**Values of Young's modulus and bulk modulus for crystals of space group P4/mbm**

Here 12 crystals of space group P4/mbm are listed with Young's modulus and bulk modulus. These values were calculated in UPET 0.3.1 with PET-OMat-S.

```
crystal	Young's modulus (GPa)	bulk modulus (GPa)
ReMoO6	279.23	160.68
Ti2RuSi2	237.57	167.81
Ti2CrB2	394.26	215.29
NaScI2N2	30.49	27.50
Li3Ge2	46.88	34.13
La2Ni2Sn	56.61	67.12
Ti2PtSi2	227.83	162.14
MnFeB	310.78	173.77
CaY2Ge2	93.23	61.68
Ti2IrSi2	265.81	177.06
Y2AgGe2	115.58	79.16
Ge2Sn3	31.99	49.10
```

- In most pairs of crystals, the one with the higher bulk modulus also has the higher Young's modulus.
- One exception is Ti2RuSi2. Its bulk modulus of 167.81 GPa exceeds the 160.68 GPa of ReMoO6. Its Young's modulus, 237.57 GPa, is nevertheless lower than the 279.23 GPa of ReMoO6.
- Of the crystals in the table, Ti2CrB2 has the highest Young's modulus, at 394.26 GPa. The lowest Young's modulus belongs to NaScI2N2, at 30.49 GPa.